Calculated density, formation energy and volume per atom for crystals that contain cadmium

The table below lists the density, formation energy and volume per atom of 17 crystals that contain cadmium, calculated with PET-MAD-S 1.6+D3(BJ) in UPET 0.3.1.

| crystal | density (g/cm³) | formation energy (eV/atom) | volume per atom (Å³) |
|---|---|---|---|
| Cd3Hg2Te5 (R3m) | 6.6 | −0.40 | 34.65 |
| Mg3Cd5Te8 (Amm2) | 5.1 | −0.74 | 33.93 |
| Cd4HgTe4Se (Imm2) | 6.2 | −0.49 | 33.35 |
| Cd4Te3Se (R3m) | 5.7 | −0.58 | 32.95 |
| ZnCd2Te3 (I-4m2) | 5.8 | −0.54 | 32.21 |
| Mg2ZnCdTe4 (P-4m2) | 4.8 | −0.80 | 32.04 |
| Cd3Te2S (I-4m2) | 5.6 | −0.62 | 31.11 |
| Cs2Cd2Br3Cl3 (Pmm2) | 4.5 | −1.75 | 30.89 |
| ZnCd3Te3S (R3m) | 5.6 | −0.60 | 30.24 |
| CdBr2 (R-3m) | 5.2 | −1.24 | 28.73 |
| Cd3HgSe4 (Pm) | 6.2 | −0.62 | 28.60 |
| Zn2Cd2TeSe2S (P31m) | 5.4 | −0.73 | 25.76 |
| CdHgCl4 (P-4m2) | 5.0 | −1.06 | 25.26 |
| ZnCdHg8S10 (C222) | 7.0 | −0.40 | 24.90 |
| In2CdS4 (spinel) | 4.9 | −0.90 | 22.83 |
| RbCdF3 (cubic perovskite) | 5.0 | −2.76 | 16.94 |
| ZnCdH2F2 (Cmmm) | 5.3 | −1.09 | 11.45 |

Crystals with a higher formation energy tend to have a higher density as well. Compare Mg2ZnCdTe4 and CdBr2: the formation energy is −0.80 eV/atom for Mg2ZnCdTe4 and −1.24 eV/atom for CdBr2, so Mg2ZnCdTe4 has the higher formation energy. Its density, however, is lower: 4.8 g/cm³ against 5.2 g/cm³. Of the crystals in the table, 9 contain tellurium. Their mean formation energy is −0.61 eV/atom, against −1.23 eV/atom for the others.